**Density of states near the Fermi level and Fermi velocity across crystals that contain silver**

I ran r2SCAN calculations in GPAW 26.7.0 on 15 crystals that contain silver, and the table below collects their density of states near the Fermi level and Fermi velocity. I used structures that had already been relaxed with PBE. Unlike the other columns, the mean atomic mass follows from the formula alone.

```
crystal,mean atomic mass (u),DOS within 0.2 eV of the Fermi level (states/eV per atom),mean Fermi velocity (×10⁵ m/s)
ZrAg (P4/nmm),99.5,0.5,5.05
LiAg2 (P-3m1),74.2,0.3,11.53
AlCuAgPt (Pmmm),98.4,0.4,7.48
AgTe (zinc blende),117.7,0.9,5.60
Ag2Hg (P6/mmm),138.8,0.3,12.61
ScAg2 (I4/mmm),86.9,0.4,5.49
Ta2AgAu (Pmmm),166.7,0.7,5.26
LuAg2 (I4/mmm),130.2,0.3,6.74
CaAg (Cmcm),74.0,0.6,5.65
InAgSO (P3m1),67.7,0.4,2.81
Ni2AgSn (Heusler),86.0,0.6,6.42
AgPt (P4/mmm),151.5,0.5,6.53
Ag2Au (CdI2 type),137.6,0.3,13.49
CdAg2 (Immm),109.4,0.3,13.60
TiAg (P4/nmm),77.9,0.6,3.83
```

Crystals with a higher Fermi velocity mostly have a lower density of states near the Fermi level, though not in every case. AgTe and InAgSO do not fit the tendency. With 5.60 ×10⁵ m/s against 2.81 ×10⁵ m/s, AgTe has the higher Fermi velocity, while its density of states near the Fermi level of 0.9 states/eV per atom is higher than the 0.4 states/eV per atom of InAgSO.

AgTe and CaAg share almost the same Fermi velocity, at 5.60 ×10⁵ m/s and 5.65 ×10⁵ m/s, but their density of states near the Fermi level differs, 0.9 states/eV per atom for AgTe and 0.6 states/eV per atom for CaAg. Of all entries, CdAg2 shows the highest Fermi velocity, 13.60 ×10⁵ m/s. At the other end is InAgSO, with 2.81 ×10⁵ m/s.